I used GPAW with PBEsol to calculate the Young's modulus and elastic constant C12 of 16 crystals of space group P4/mmm, and the table lists the results.

| crystal | Young's modulus (GPa) | C12 (GPa) |
|---|---|---|
| Ta2CuW | 194.6 | 207.44 |
| TiTaRu2 | 230.3 | 154.83 |
| ZrHfSiGe | 128.7 | 146.27 |
| TaWSi2Ge2 | 369.8 | 144.03 |
| NbMoGe4 | 316.6 | 133.74 |
| MgCdO2 | 182.9 | 96.71 |
| CdPd | 120.2 | 91.98 |
| NaCaO2 | 90.9 | 75.62 |
| Sn4Te3Se | 74.5 | 54.63 |
| TiAl5Rh | 172.5 | 50.99 |
| BaPbBi2 | 49.5 | 32.69 |
| RbAgCl2 | 27.2 | 32.04 |
| K4HF3 | 40.4 | 21.82 |
| Rb2SnPbI6 | 19.6 | 21.16 |
| K2LiInCl6 | 21.4 | 13.23 |
| HfTeF2 | 106.0 | 10.48 |

Of the crystals in the table, TaWSi2Ge2 has the highest Young's modulus (369.8 GPa) and Rb2SnPbI6 the lowest (19.6 GPa). The table shows a general trend of higher Young's moduli in crystals with higher elastic constants C12. RbAgCl2 does not fit this tendency: its elastic constant C12 is higher than that of HfTeF2 (32.04 GPa against 10.48 GPa), yet its Young's modulus is lower (27.2 GPa against 106.0 GPa). Ta2CuW and TaWSi2Ge2 form another exception. In my results the elastic constant C12 of Ta2CuW is 207.44 GPa and that of TaWSi2Ge2 is 144.03 GPa, making it the higher elastic constant C12 of the two. The Young's modulus of Ta2CuW, however, is 194.6 GPa, which is lower than the 369.8 GPa found for TaWSi2Ge2. Crystals that contain germanium, of which there are 3, average 271.7 GPa in Young's modulus, while the others average 102.3 GPa.

These calculations say nothing about whether every crystal listed can be made, and some exist only on paper.